**Crystals of space group Pm that contain germanium and their density and mean nearest-neighbour distance**

I ran 11 crystals of space group Pm that contain germanium through VASP 6.6.1 at the r2SCAN level. The table gives their density and mean nearest-neighbour distance. The mean atomic mass is not a result of the runs. It comes from the formula.

```
crystal,density (g/cm³),mean nearest-neighbour distance (Å),mean atomic mass (u)
ZrTi2GeO8,3.1,1.84,32
SiGe3Sn2N8,5.3,1.83,43
Ti2V2Si3Ge,5.2,2.46,44
SiGe5P8,3.3,2.30,46
Ni3PdSi3Ge,7.0,2.31,55
Co3NiSiGe,8.5,2.33,56
ZrHfTi2Si2Ge2,7.1,2.57,71
ZrSiGe4Sn2,4.9,2.55,81
NiPtGe2,11.1,2.41,100
SiGe2Sn4Pb,5.8,2.62,107
GePbTe2,6.8,2.89,134
```

The mean nearest-neighbour distance ranges from 1.83 Å for SiGe3Sn2N8 to 2.89 Å for GePbTe2. Crystals with a higher mean atomic mass mostly have a larger mean nearest-neighbour distance as well. It's a tendency, not a rule. Compare Ni3PdSi3Ge with Ti2V2Si3Ge. Ni3PdSi3Ge has a higher mean atomic mass (55 u against 44 u). Its mean nearest-neighbour distance, though, is smaller: 2.31 Å against 2.46 Å.